Density of states near the Fermi level and work function: values for films that contain arsenic

Calculations with r2SCAN+rVV10 in VASP 6.6.1 supplied the density of states near the Fermi level and work function shown below for 9 films that contain arsenic. Before these calculations, the structures were relaxed with r2SCAN.

| crystal | crystal structure | film | DOS within 0.2 eV of the Fermi level (states/eV per atom) | work function (eV) |
|---|---|---|---|---|
| TaAsP(010) | C2/m | 10.0 Å | 0.246 | 4.767 |
| TaSiAs(100) | P4/nmm | 5.2 Å | 0.771 | 4.819 |
| NiAs2(100) | Pnnm | 11.8 Å | 0.301 | 4.886 |
| PdAsSe(110) | P2_13 | 8.6 Å | 0.410 | 5.207 |
| SnAs(110) | rock salt | 16.2 Å | 0.382 | 4.714 |
| LiRh2As(110) | Heusler | 4.1 Å | 0.644 | 4.214 |
| WAs(110) | I4_1md | 5.9 Å | 0.533 | 4.543 |
| YAs(001) | rock salt | 23.0 Å | 0.057 | 4.103 |
| BaRh2As2(101) | I4/mmm | 11.5 Å | 0.471 | 4.117 |

At one end of the range stands PdAsSe(110), with a work function of 5.207 eV. At the other stands YAs(001), with 4.103 eV. Sorting the crystals by density of states near the Fermi level leaves the work function without any clear pattern.